Calculated band gap and formation energy for crystals of space group Imm2 that contain oxygen

Here are calculated values for 9 crystals of space group Imm2 that contain oxygen, covering band gap and formation energy, obtained with PBE using VASP.

| crystal | band gap (eV) | formation energy (eV/atom) |
|---|---|---|
| HfTa2NbO8 | 0.000 | -2.787 |
| SrAl2PbO6 | 0.259 | -2.302 |
| NbCrO4 | 0.507 | -2.289 |
| GeSnO4 | 0.705 | -1.584 |
| Na2La2Sb2O | 0.000 | -1.411 |
| K2La2Sb2O | 0.000 | -1.295 |
| Rb2La2Sb2O | 0.000 | -1.184 |
| LiAgPdO2 | 0.710 | -0.753 |
| KCu2AuO2 | 0.000 | -0.395 |

Comparing the band gap with the formation energy row by row, no consistent pattern shows up. Looking at the formation energy, the extremes are KCu2AuO2 at -0.395 eV/atom and HfTa2NbO8 at -2.787 eV/atom.